With PBE in PySCF 2.15.1, the ionisation energy and electron affinity were calculated for 13 films that contain sulfur. The table collects the results.

| crystal | crystal structure | film | ionisation energy (eV) | electron affinity (eV) |
|---|---|---|---|---|
| EuS(001) | rock salt | 8.8 Å | 2.97 | 2.887 |
| BaS(001) | rock salt | 12.9 Å | 4.14 | 1.930 |
| PbS(001) | rock salt | 15.0 Å | 4.35 | 3.495 |
| SnPb2S3(010) | P2_1/m | 6.3 Å | 4.44 | 3.847 |
| RuGeS(100) | Pmn2_1 | 7.4 Å | 4.44 | 4.373 |
| SnPbTeS(11-20) | R3m | 8.8 Å | 4.61 | 3.646 |
| Pb2SeS(11-20) | R-3m | 8.6 Å | 4.68 | 3.451 |
| Pb5SeS4(100) | C2/m | 12.3 Å | 4.70 | 3.727 |
| AgBiS(010) | Pnma | 4.4 Å | 5.15 | 4.661 |
| Cd2SeS(110) | – | 9 Å, S at the surface | 5.78 | 4.391 |
| ZnCd2S3(100) | I-4m2 | 4.1 Å | 5.91 | 3.618 |
| SnS2(001) | Fd-3m | 5.3 Å | 5.98 | 4.944 |
| La2SnS5(100) | Pbam | 7.9 Å | 6.19 | 5.344 |

Sorting by electron affinity brings out a trend: the ionisation energy is mostly higher where the electron affinity is larger, even if not in every case. Not every pair follows this. RuGeS(100) has a larger electron affinity than ZnCd2S3(100), 4.373 eV against 3.618 eV, yet its ionisation energy is lower: 4.44 eV against 5.91 eV. At the top end of the ionisation energy range stands La2SnS5(100) with 6.19 eV. The bottom end is EuS(001) with 2.97 eV.